## Density, mean nearest-neighbour distance and density of states near the Fermi level across crystals that contain tin

This brief covers 9 crystals that contain tin. The density, mean nearest-neighbour distance and density of states near the Fermi level in the table come from my rev-vdW-DF2 calculations in Quantum ESPRESSO 7.5. The mean atomic mass needs no calculation. It is fixed by the formula.

```
crystal    structure  density (g/cm³)  mean nearest-neighbour distance (Å)  DOS within 0.2 eV of the Fermi level (states/eV per atom)  mean atomic mass (u)
Al4SnC2          R3m             3.78                                2.161                                                        0.2                 35.81
GeSnI2O2        P4mm             5.88                                2.590                                                        0.4                 79.52
GeSnPbC          R3m             7.06                                2.357                                                        0.2                102.64
Si3GeSnC3       P3m1             4.54                                2.010                                                        0.2                 38.95
ZnSnS2          P4mm             4.57                                2.509                                                        0.2                 62.05
ReSnSe2S2       P3m1             6.77                                2.556                                                        0.5                 87.83
Ge2SnPb2C       P3m1             7.54                                2.548                                                        0.4                115.06
SnTe2         P6_3mc             6.58                                3.017                                                        0.6                124.64
CuSnO2          P4mm             5.68                                2.029                                                        0.3                 53.56
```

SnTe2 has the largest mean nearest-neighbour distance here (3.017 Å), while Si3GeSnC3 has the smallest (2.010 Å). The mean nearest-neighbour distance and the density of states near the Fermi level tend to rise together in this table. ZnSnS2 and CuSnO2 do not fit the tendency. With 2.509 Å against 2.029 Å, ZnSnS2 has the larger mean nearest-neighbour distance, while its density of states near the Fermi level of 0.2 states/eV per atom is lower than the 0.3 states/eV per atom of CuSnO2.